Calculations with VASP 6.6.1 at the PBEsol level have now been completed for 15 point defects in crystals that contain arsenic, and the table gives their maximum gap near the Fermi level and maximum shift of a host atom.

```
crystal      crystal structure                                                                         defect  max. gap near the Fermi level (eV)  max. shift of a host atom (Å)
Al4As3P                  P-43m                                              As interstitial, cell of 65 atoms                               0.217                            0.8
Al2GaIn2As5                R3m                              Al-on-In antisite (site 2 of 2), cell of 30 atoms                               0.217                            0.2
Ga4In2As5P                Pmm2                            In vacancy (next to 2 As and 2 P), cell of 23 atoms                               0.237                            0.3
AlIn5As2P4                P3m1                                              In interstitial, cell of 37 atoms                               0.255                            0.4
GaAs               zinc blende                                              Cu interstitial, cell of 33 atoms                               0.328                            0.1
MgBe2As2                 P-3m1                                            Be-on-Mg antisite, cell of 45 atoms                               0.336                            0.1
K5SnAs3                 P2_1/c                                              Sn interstitial, cell of 37 atoms                               0.337                            1.8
KSnAs                   P6_3mc                                               O interstitial, cell of 25 atoms                               0.403                            0.3
Al3GaAs2P2                  Pm                               P-on-Al antisite (site 3 of 3), cell of 32 atoms                               0.478                            0.1
Al2AsP                     R3m  Al-on-As antisite, +1.2% biaxial strain in the (0001) plane, cell of 28 atoms                               0.484                            0.1
Cs2SiAs2                  Ibam                                            As-on-Si antisite, cell of 30 atoms                               0.489                            0.2
AlIn3As2P2                  Pm                              Al-on-In antisite (site 3 of 3), cell of 32 atoms                               0.544                            0.1
Al5GaAs2P4                  Cm                    Ga-on-As antisite (next to 2 Al and 2 Ga), cell of 36 atoms                               0.723                            0.1
Al3SbAsP                    Cm                                               O interstitial, cell of 37 atoms                               0.930                            0.4
KNaMg2As2                 P4mm                                                    K vacancy, cell of 23 atoms                               1.026                            0.3
```

For the Be-on-Mg antisite in MgBe2As2 and the Sn interstitial in K5SnAs3, the maximum gap near the Fermi level is about the same (0.336 eV, 0.337 eV), while the maximum shift of a host atom differs clearly (0.1 Å, 1.8 Å). Across these crystals, maximum shift of a host atom does not follow maximum gap near the Fermi level in any obvious way.